This table holds calculated values of the gap between filled and empty levels, maximum shift of a host atom and outward shift of the neighbours for 12 sulfur vacancies. All calculations used PBEsol and were run in VASP.

```
crystal     crystal structure                                                                defect  gap between filled and empty levels (eV)  max. shift of a host atom (Å)  mean outward shift of neighbours (Å)
CsLuS2               P6_3/mmc                                           S vacancy, cell of 31 atoms                                      0.00                           0.08                                   0.1
Zn6CdHgS8                P3m1                             S vacancy (site 1 of 8), cell of 47 atoms                                      0.83                           0.53                                  -0.4
PbS                 rock salt                                           S vacancy, cell of 31 atoms                                      0.00                           0.07                                  -0.1
HfTiSO                   P3m1                                           S vacancy, cell of 35 atoms                                      0.00                           0.07                                   0.0
ZnS                    P6_3mc                             S vacancy (site 3 of 4), cell of 47 atoms                                      2.00                           0.55                                  -0.3
Cd2SeS                   P3m1                             S vacancy (site 3 of 3), cell of 35 atoms                                      0.87                           0.84                                  -0.4
Cd4SeS3                  P3m1                             S vacancy (site 3 of 3), cell of 31 atoms                                      1.11                           0.75                                  -0.2
Ag2S                     Cmcm  S vacancy, −2.4% biaxial strain in the (001) plane, cell of 23 atoms                                      0.61                           1.34                                  -0.6
Zn3P2S8                 P-4n2                             S vacancy (3-fold site), cell of 25 atoms                                      1.78                           1.10                                   0.1
CdZnS2                   P3m1                   S vacancy (next to 1 Cd and 3 Zn), cell of 31 atoms                                      1.27                           0.97                                  -0.2
ZnCd3Se2S2               P3m1                   S vacancy (next to 1 Cd and 3 Zn), cell of 31 atoms                                      0.95                           0.87                                   0.0
CdPbSeS                   R3m                                           S vacancy, cell of 27 atoms                                      0.34                           0.31                                  -0.1
```

As a rule, the maximum shift of a host atom tends to be larger where the gap between filled and empty levels is larger. Against the tendency, the maximum shift of a host atom of the S vacancy in ZnS is smaller than that of the S vacancy in Ag2S (0.55 Å against 1.34 Å), even though the S vacancy in ZnS has the larger gap between filled and empty levels (2.00 eV against 0.61 eV). If we take only the 5 crystals that contain zinc, the mean gap between filled and empty levels is 1.37 eV, compared with 0.42 eV for the remaining ones.